We calculated the lattice parameter a and density of states near the Fermi level of 6 crystals of space group I-4m2 that contain lead with PBE, using SIESTA 5.4.2, and collect the values below.

```
crystal    a (Å)  DOS within 0.2 eV of the Fermi level (states/eV per atom)
GaPb       5.788                                                       0.61
SnPb       6.145                                                       0.58
GePb       5.786                                                       0.56
SiPb       5.636                                                       0.50
Ag2PdPbO4  4.646                                                       0.48
Au2PdPbO4  4.607                                                       0.47
```

Crystals with a larger lattice parameter a mostly have a higher density of states near the Fermi level as well. An exception appears between SnPb (lattice parameter a 6.145 Å, density of states near the Fermi level 0.58 states/eV per atom) and GaPb (lattice parameter a 5.788 Å, density of states near the Fermi level 0.61 states/eV per atom). The lattice parameter a is larger for SnPb, but its density of states near the Fermi level is lower. The series SiPb 0.50 states/eV per atom, GePb 0.56 states/eV per atom, SnPb 0.58 states/eV per atom replaces one element by the next heavier one in its group. The density of states near the Fermi level grows each time. GaPb reaches the highest density of states near the Fermi level in the table (0.61 states/eV per atom), while Au2PdPbO4 has the lowest (0.47 states/eV per atom).